The following data cover 16 point defects in crystals that contain carbon. For each, the table gives the outward shift of the neighbours and maximum shift of a host atom, calculated with MACE-MPA-0 in MACE.

```
crystal      crystal structure                                                defect  mean outward shift of neighbours (Å)  max. shift of a host atom (Å)
Si4GeC                    P3m1            Si vacancy (site 2 of 4), cell of 23 atoms                                 0.138                          0.404
In2CS                     P3m1            In vacancy (4-fold site), cell of 35 atoms                                 0.440                          0.440
Nb2V2CN3                    Cm    N vacancy (next to 2 Nb and 4 V), cell of 31 atoms                                 0.086                          0.153
Ta2NbVC4                  Pmm2                           V vacancy, cell of 31 atoms                                 0.077                          0.108
B6SeC3S2                     –              B-on-C antisite, sheet, cell of 36 atoms                                 0.111                          0.196
Ga2CS                      R3m                     S-on-C antisite, cell of 28 atoms                                 0.385                          0.411
TaSiC2                    P3m1            C vacancy (next to 4 Ta), cell of 31 atoms                                -0.144                          0.152
Hf2CN                     R-3m                     N-on-C antisite, cell of 52 atoms                                 0.019                          0.019
MoSi4C5                   P3m1            Si vacancy (site 4 of 4), cell of 39 atoms                                 0.227                          0.275
Si5Ge2C                   Pmm2                           C vacancy, cell of 31 atoms                                -0.096                          0.195
Zr4C3N                   Pm-3m                           N vacancy, cell of 31 atoms                                 0.092                          0.092
Ti3Ta3Al2C4               P3m1  Al vacancy (next to 6 Al and 6 Ti), cell of 47 atoms                                -0.003                          0.057
Zr3HfCN3                   R3m     Hf-on-Zr antisite (site 3 of 3), cell of 32 atoms                                -0.026                          0.028
Nb2GaC                P6_3/mmc                          Ga vacancy, cell of 31 atoms                                -0.003                          0.031
TiSiC2                    P3m1     Ti-on-Si antisite (site 4 of 4), cell of 48 atoms                                 0.098                          0.134
ZrTiC2                  P4/mmm   C vacancy (next to 2 Ti and 4 Zr), cell of 31 atoms                                 0.087                          0.155
```

The outward shift of the neighbours and the maximum shift of a host atom tend to go together here. Where the outward shift of the neighbours is larger, the maximum shift of a host atom is mostly larger as well. Compare the N vacancy in Zr4C3N with the C vacancy in Si5Ge2C: the outward shift of the neighbours of the N vacancy in Zr4C3N is larger (0.092 Å against -0.096 Å), while its maximum shift of a host atom is smaller (0.092 Å against 0.195 Å). This runs against the tendency. For the 3 crystals that contain sulfur, the mean outward shift of the neighbours comes to 0.312 Å. The remaining crystals give a mean of 0.042 Å. The largest outward shift of the neighbours in the table belongs to the In vacancy in In2CS (0.440 Å). The smallest outward shift of the neighbours belongs to the C vacancy in TaSiC2 (-0.144 Å).